Crystals that contain sulfur: mean nearest-neighbour distance and density

The table lists mean nearest-neighbour distance and density for 12 crystals that contain sulfur, calculated with PW91 in SIESTA 5.4.2.

| crystal | mean nearest-neighbour distance (Å) | density (g/cm³) |
|---|---|---|
| Cd2SeS (R3m) | 2.598 | 4.995 |
| Mg3SeS2 (P3m1) | 2.502 | 2.408 |
| CrAgS2 (R3m) | 2.421 | 4.992 |
| PtS (P4_2/mmc) | 2.344 | 9.823 |
| Cd2SeS (P3m1) | 2.590 | 5.094 |
| Zn4HgS5 (R3m) | 2.386 | 4.774 |
| ZrS (NiAs type) | 2.648 | 5.743 |
| AlAgSeS (P-4) | 2.416 | 4.306 |
| Zn2SeS (P3m1) | 2.389 | 4.640 |
| TiS (WC type) | 2.490 | 4.409 |
| Hg6Te2SeS3 (P3m1) | 2.635 | 7.618 |
| PdS2 (Pa-3) | 2.227 | 5.347 |

Of the crystals listed, ZrS has the largest mean nearest-neighbour distance (2.648 Å) and PdS2 the smallest mean nearest-neighbour distance (2.227 Å). No clear link between the mean nearest-neighbour distance and the density appears here.